## Table of distance to the site's neighbours and change in volume per atom for point defects in crystals that contain calcium

The table lists 7 point defects in crystals that contain calcium with their distance to the site's neighbours and change in volume per atom. We calculate all values with PET-OMAD-S in UPET.

| crystal | crystal structure | defect | mean distance to neighbours (Å) | change in volume (%) |
|---|---|---|---|---|
| CaRu4Sn6 | I-42m | Al-doped, cell of 33 atoms | 2.62 | -0.81 |
| Ca4In2N | I4_1/amd | Se-doped, cell of 28 atoms | 2.75 | 5.85 |
| Ca3PCl3 | Pm-3m | Se-doped, cell of 28 atoms | 2.90 | 0.43 |
| CaRh2 | cubic Laves | Mg-doped, cell of 24 atoms | 3.07 | -1.08 |
| Ca2Ge | Pnma | 12.5% As | 3.19 | 0.09 |
| Ca2CdGe | Fmmm | 25% Hf | 3.37 | -5.92 |
| CaPbBi2 | P4/mmm | 12.5% Ag | 3.37 | -1.63 |

Ca2CdGe with 25% Hf shows the smallest change in volume per atom, -5.92 %. Se-doped Ca4In2N shows the largest, 5.85 %. The distance to the site's neighbours and the change in volume per atom tend to move in opposite directions. A larger distance to the site's neighbours usually goes with a smaller change in volume per atom. An exception is Se-doped Ca3PCl3 against Al-doped CaRu4Sn6: Se-doped Ca3PCl3 has the larger distance to the site's neighbours of the two (2.90 Å against 2.62 Å), yet its change in volume per atom of 0.43 % is larger than that of Al-doped CaRu4Sn6 (-0.81 %).